### Table of crystals that contain indium with density and Young's modulus

This table covers 10 crystals that contain indium. It shows the density and Young's modulus of each. The values were computed with SevenNet-l3i5, using SevenNet.

| crystal | structure | density (g/cm³) | Young's modulus (GPa) |
|---|---|---|---|
| AlInAg2O4 | P1 | 6.56 | 105.9 |
| GaIn5SbAs4P | Cm | 5.20 | 56.7 |
| ScInCdO4 | R3m | 5.60 | 102.4 |
| Nb6InSn | Pm-3 | 8.63 | 117.0 |
| AlInN2O8 | C2 | 3.40 | 43.9 |
| LuAl4In3O12 | R3 | 6.47 | 231.2 |
| In2CO | R3m | 6.30 | 113.0 |
| InP | zinc blende | 4.59 | 94.5 |
| NaInS2 | Pna2_1 | 3.02 | 27.6 |
| AlGaIn4As6 | Cm | 5.04 | 64.4 |

The density ranges from 3.02 g/cm³ to 8.63 g/cm³. The low end is NaInS2. The high end is Nb6InSn. Crystals with a higher Young's modulus mostly have a higher density as well. This is a tendency, not a strict rule. Compare InP with GaIn5SbAs4P. The Young's modulus is higher for InP, at 94.5 GPa against 56.7 GPa. The density of InP, 4.59 g/cm³, is nevertheless lower than that of GaIn5SbAs4P, 5.20 g/cm³.